For 11 crystals of space group Fm-3m that contain barium we computed the mean nearest-neighbour distance, bulk modulus and shear modulus with PBEsol in VASP, and the results are collected in the table.

```json
[
  {"crystal": "Cs3Ba", "mean nearest-neighbour distance (Å)": 4.903, "bulk modulus (GPa)": 3.2, "shear modulus (GPa)": 1.43},
  {"crystal": "KBa3", "mean nearest-neighbour distance (Å)": 4.304, "bulk modulus (GPa)": 7.2, "shear modulus (GPa)": 2.57},
  {"crystal": "Ba3Li", "mean nearest-neighbour distance (Å)": 3.972, "bulk modulus (GPa)": 6.0, "shear modulus (GPa)": 3.52},
  {"crystal": "KBa2BrO6", "mean nearest-neighbour distance (Å)": 2.095, "bulk modulus (GPa)": 87.4, "shear modulus (GPa)": 38.95},
  {"crystal": "Ba2NaClO6", "mean nearest-neighbour distance (Å)": 1.992, "bulk modulus (GPa)": 94.2, "shear modulus (GPa)": 54.29},
  {"crystal": "Ba2TaBiO6", "mean nearest-neighbour distance (Å)": 2.229, "bulk modulus (GPa)": 139.0, "shear modulus (GPa)": 59.23},
  {"crystal": "Ba2NbSnO6", "mean nearest-neighbour distance (Å)": 2.203, "bulk modulus (GPa)": 138.2, "shear modulus (GPa)": 64.41},
  {"crystal": "Ba2FeWO6", "mean nearest-neighbour distance (Å)": 2.138, "bulk modulus (GPa)": 152.6, "shear modulus (GPa)": 74.32},
  {"crystal": "Ba2ZrPbO6", "mean nearest-neighbour distance (Å)": 2.267, "bulk modulus (GPa)": 141.6, "shear modulus (GPa)": 79.86},
  {"crystal": "BaCaNb2O6", "mean nearest-neighbour distance (Å)": 2.181, "bulk modulus (GPa)": 190.0, "shear modulus (GPa)": 84.83},
  {"crystal": "BaSn2PbO6", "mean nearest-neighbour distance (Å)": 2.223, "bulk modulus (GPa)": 156.7, "shear modulus (GPa)": 92.21}
]
```

The bulk modulus and the shear modulus broadly move together here. Where the bulk modulus is higher, the shear modulus is mostly higher too. An example that breaks the trend is KBa3, which has a higher bulk modulus than Ba3Li (7.2 GPa and 6.0 GPa) but a shear modulus that is lower (2.57 GPa and 3.52 GPa). Of the crystals in the table, 8 contain oxygen. Their mean bulk modulus is 137.5 GPa, while the others have a mean of 5.5 GPa.